The table below holds the outward shift of the neighbours and maximum shift of a host atom of 8 molybdenum vacancies, obtained from LDA calculations performed in CP2K.

| crystal | crystal structure | defect | mean outward shift of neighbours (Å) | max. shift of a host atom (Å) |
|---|---|---|---|---|
| Mo4Te3Se2S3 | Cm | Mo vacancy (next to 2 S, 2 Se and 2 Te), cell of 23 atoms | -0.03 | 0.411 |
| MoSeS | P-6m2 | Mo vacancy (next to 6 Se), +0.8% biaxial strain in the (0001) plane, cell of 23 atoms | -0.08 | 0.081 |
| TiMoSe4 | P-6m2 | Mo vacancy, cell of 23 atoms | -0.01 | 0.025 |
| ZrMoTe2Se2 | Pm | Mo vacancy, cell of 23 atoms | -0.07 | 0.415 |
| MoTeSe | Cm | Mo vacancy (next to 1 Se and 5 Te), cell of 23 atoms | -0.08 | 0.306 |
| MoTe4Br | – | Mo vacancy, sheet, cell of 35 atoms | 0.01 | 0.687 |
| MoTe2 | – | Mo vacancy, sheet, cell of 35 atoms | -0.11 | 0.117 |
| TiMoTe2Se2 | P-6m2 | Mo vacancy, cell of 23 atoms | 0.00 | 0.040 |

Among these crystals, the outward shift of the neighbours of the Mo vacancy in MoTe4Br is largest, at 0.01 Å. That of the Mo vacancy in MoTe2 is smallest, at -0.11 Å. Across these crystals, the maximum shift of a host atom does not follow the outward shift of the neighbours in any evident way.